Listed below are the lattice parameter a, shear modulus, bulk modulus and density of 9 crystals of space group I-42m that contain antimony. The numbers come from calculations with PET-MAD-S 1.6 as the method and UPET 0.3.1 as the code.

```
crystal         a (Å)  shear modulus (GPa)  bulk modulus (GPa)  density (g/cm³)
NaCu2SbS4      5.8083                16.84               55.90             3.84
In4GeSb2Se     6.3243                19.01               45.57             5.51
Cu2AgSbS4      5.5902                22.00               68.36             4.83
AlGaIn2Sb4     6.3359                23.18               45.01             5.27
LiCu2SbS4      5.4949                23.42               56.69             3.96
La4Cu2AgHgSb8  6.2677                24.80               60.83             7.80
Ga4GeSb2Se     5.9306                29.48               51.68             5.30
Al4Bi2SbP      6.0770                30.30               53.49             5.00
Al4GeSb2Se     5.9318                30.89               55.35             3.94
```

As a rule, where the lattice parameter a is larger, the bulk modulus is lower. Compare La4Cu2AgHgSb8 with Ga4GeSb2Se: although La4Cu2AgHgSb8 has the larger lattice parameter a, 6.2677 Å as opposed to 5.9306 Å, its bulk modulus (60.83 GPa) is higher than that of Ga4GeSb2Se (51.68 GPa). The series Al4GeSb2Se 5.9318 Å, Ga4GeSb2Se 5.9306 Å, In4GeSb2Se 6.3243 Å shows no steady trend in lattice parameter a as the changing element descends its group. No crystal here exceeds AlGaIn2Sb4 in lattice parameter a, which reaches 6.3359 Å, and none falls below LiCu2SbS4, which comes to 5.4949 Å. If only the 3 crystals that contain sulfur are taken, the mean lattice parameter a is 5.6311 Å. For the crystals that remain it is 6.1445 Å.